Point defects in crystals that contain sodium compared by distance to the site's neighbours and maximum gap near the Fermi level

Calculations with PBE, run in VASP, supplied the distance to the site's neighbours and maximum gap near the Fermi level of the 9 point defects in crystals that contain sodium collected in the table below.

```
crystal     crystal structure                      defect  mean distance to neighbours (Å)  max. gap near the Fermi level (eV)
Cs2NaYF6                Fm-3m                     16.7% S                             2.76                               3.826
NaLiTaNbO6                 R3  Zn-doped, cell of 40 atoms                             2.26                               2.905
NaYS2                    R-3m  Mg-doped, cell of 28 atoms                             2.69                               2.432
RbNaH2                 P4/mmm   K-doped, cell of 32 atoms                             2.71                               2.127
Na2Se            antifluorite   K-doped, cell of 48 atoms                             3.12                               2.014
KNaSe            half-Heusler                    12.5% Sr                             3.03                               1.765
Na6MgO4                P6_3mc  Cl-doped, cell of 44 atoms                             2.59                               1.708
KNa2AuO2                 Pnnm                    12.5% Cl                             2.77                               1.373
NaMnO2                   C2/m  Pt-doped, cell of 32 atoms                             2.04                               1.027
```

At one end of the range stands Cs2NaYF6 with 16.7% S, whose maximum gap near the Fermi level of 3.826 eV is the largest here. At the other end is Pt-doped NaMnO2, with 1.027 eV. Comparing the distance to the site's neighbours with the maximum gap near the Fermi level reveals no obvious pattern among these crystals. A near tie in distance to the site's neighbours (2.76 Å for Cs2NaYF6 with 16.7% S, 2.77 Å for KNa2AuO2 with 12.5% Cl) does not carry over to the maximum gap near the Fermi level, which is 3.826 eV for Cs2NaYF6 with 16.7% S and 1.373 eV for KNa2AuO2 with 12.5% Cl.